**Computed outward shift of the neighbours and maximum shift of a host atom of point defects in crystals that contain aluminium**

We calculated the outward shift of the neighbours and maximum shift of a host atom of 6 point defects in crystals that contain aluminium. The method was MEAM, and the program was LAMMPS. The results fill the table below.

| crystal | crystal structure | defect | mean outward shift of neighbours (Å) | max. shift of a host atom (Å) |
|---|---|---|---|---|
| AlN | wurtzite | Al vacancy, +2.4% biaxial strain in the (0001) plane, cell of 47 atoms | 0.3 | 0.29 |
| Al5Ni2 | P6_3/mmc | Al-on-Ni antisite (12-fold site), cell of 28 atoms | 0.1 | 0.21 |
| Al9Co7 | Pm-3m | Al-on-Co antisite (site 2 of 3), cell of 32 atoms | 0.1 | 0.08 |
| Al3Pt2 | P-3m1 | Al-on-Pt antisite, cell of 30 atoms | 0.0 | 0.09 |
| Al3Ni2 | P-3m1 | Ni vacancy, cell of 29 atoms | 0.0 | 0.02 |
| AlPt | P2_13 | Al vacancy, cell of 31 atoms | −0.1 | 0.07 |

As a rule, the outward shift of the neighbours goes up with the maximum shift of a host atom. It is a tendency, not a law. The tendency does not hold for the Al-on-Pt antisite in Al3Pt2 and the Al-on-Co antisite in Al9Co7. With 0.09 Å against 0.08 Å, the Al-on-Pt antisite in Al3Pt2 has the larger maximum shift of a host atom, but with 0.0 Å against 0.1 Å, its outward shift of the neighbours is smaller. At the top for outward shift of the neighbours stands the Al vacancy in AlN, with 0.3 Å. At the bottom stands the Al vacancy in AlPt, with −0.1 Å.